Crystals that contain fluorine compared by band gap, effective electron mass and density

The rows hold 10 crystals that contain fluorine. Their band gap, effective electron mass and density are calculated values, obtained with rev-vdW-DF2 in VASP. Mean atomic masses follow from the formulas. They are not results of the calculations.

```
crystal     structure  mean atomic mass (u)  band gap (eV)  electron mass (mₑ)  density (g/cm³)
CaSnI2F2         P4mm                  75.1           2.05                 0.4            5.028
MoH3F3            R3m                  22.3           2.33                 2.6            4.425
TiN2O6F2        P-3m1                  19.1           1.24                 0.9            2.898
GeF2       P2_12_12_1                  36.9           4.08                 1.2            3.888
GeSnI2F2         R-3m                  80.5           1.07                 0.5            5.328
LiBiNF           P3m1                  62.2           1.47                 0.3            6.305
GeF2             Pnma                  36.9           4.14                 1.0            3.838
K2CdBr2F2      P4/mmm                  55.5           2.78                 0.4            3.362
AuBiNF           P3m1                 109.7           0.59                 0.4            9.820
ZnCd2F6          Immm                  44.9           2.89                 0.4            5.974
```

Where the density is higher, the mean atomic mass is mostly higher too. MoH3F3 breaks the tendency. With 4.425 g/cm³, its density is higher than the 3.362 g/cm³ of K2CdBr2F2. Its mean atomic mass of 22.3 u is lower than the 55.5 u of K2CdBr2F2. The density of K2CdBr2F2 is below that of MoH3F3, though K2CdBr2F2 has the heavier atoms. Each atom of K2CdBr2F2 takes 27.40 Å³, against 8.36 Å³. Since density is mean atomic mass divided by volume per atom, that is the whole reason. AuBiNF has the highest density in the table, 9.820 g/cm³. TiN2O6F2 has the lowest density, 2.898 g/cm³. The 3 crystals that contain nitrogen have a mean density of 6.341 g/cm³. The others average 4.549 g/cm³.